The following table gives calculated values of formation energy, volume per atom and density of states near the Fermi level for 11 crystals that contain molybdenum. The calculations were carried out in VASP at the TPSS level.

| crystal | structure | formation energy (eV/atom) | volume per atom (Å³) | DOS within 0.2 eV of the Fermi level (states/eV per atom) |
|---|---|---|---|---|
| ZrTiIrMo | F-43m | -0.538 | 16.415 | 0.85 |
| NbMo3 | Cu3Au type | 0.452 | 16.539 | 1.55 |
| MoN | WC type | -0.335 | 10.195 | 0.56 |
| NiMo5 | P-6m2 | 0.362 | 15.065 | 1.13 |
| TaMo3 | Pm-3n | 0.092 | 16.494 | 0.87 |
| TiMoGe | P3m1 | -0.038 | 16.410 | 0.70 |
| WMoN2 | P-3m1 | -0.329 | 10.161 | 0.45 |
| Li5MoAs2N | P4/mmm | -0.490 | 13.671 | 0.40 |
| TiIrWMo | F-43m | -0.314 | 15.175 | 0.76 |
| MoO2 | P4_2/mnm | -1.858 | 11.107 | 0.31 |
| Ti3MoSi4 | Pmmm | -0.486 | 14.222 | 0.60 |

On the whole, the density of states near the Fermi level is higher where the formation energy is higher, even if not every pair of crystals follows this pattern. One pair that departs from this trend is WMoN2 and ZrTiIrMo. Although the formation energy of WMoN2 is higher (-0.329 eV/atom compared with -0.538 eV/atom), its density of states near the Fermi level of 0.45 states/eV per atom is lower than the 0.85 states/eV per atom found for ZrTiIrMo. The calculated formation energy reaches its largest value for NbMo3, namely 0.452 eV/atom, and its smallest for MoO2, namely -1.858 eV/atom.